For 11 crystals that contain silicon I calculated the volume per atom and formation energy with PBEsol, running the calculations in Quantum ESPRESSO. The table lists the results.

| crystal | structure | volume per atom (Å³) | formation energy (eV/atom) |
|---|---|---|---|
| ZrSiO4 | Pmmm | 10.5 | -2.833 |
| NbSi2 | P6_422 | 14.4 | -0.663 |
| HfTiMo2Si4 | Pm | 14.8 | -0.598 |
| CoSi | Pnma | 11.3 | -0.596 |
| Ti2SiGe | C2/m | 14.9 | -0.584 |
| Ni8Si7Ge | Pm | 12.0 | -0.543 |
| Ta2Ni3Ru2Si8 | R3m | 14.6 | -0.349 |
| TaIrSi2 | Pmc2_1 | 14.4 | -0.347 |
| Cd2SiSnP4 | I-4 | 22.9 | -0.152 |
| Si7Ge3 | R3m | 20.8 | 0.011 |
| Si3Sn5 | P-43m | 28.8 | 0.134 |

Crystals with a higher formation energy mostly have a larger volume per atom as well. Ni8Si7Ge has a higher formation energy than HfTiMo2Si4 (-0.543 eV/atom against -0.598 eV/atom), yet its volume per atom is smaller (12.0 Å³ against 14.8 Å³). The formation energy ranges from -2.833 eV/atom for ZrSiO4 up to 0.134 eV/atom for Si3Sn5.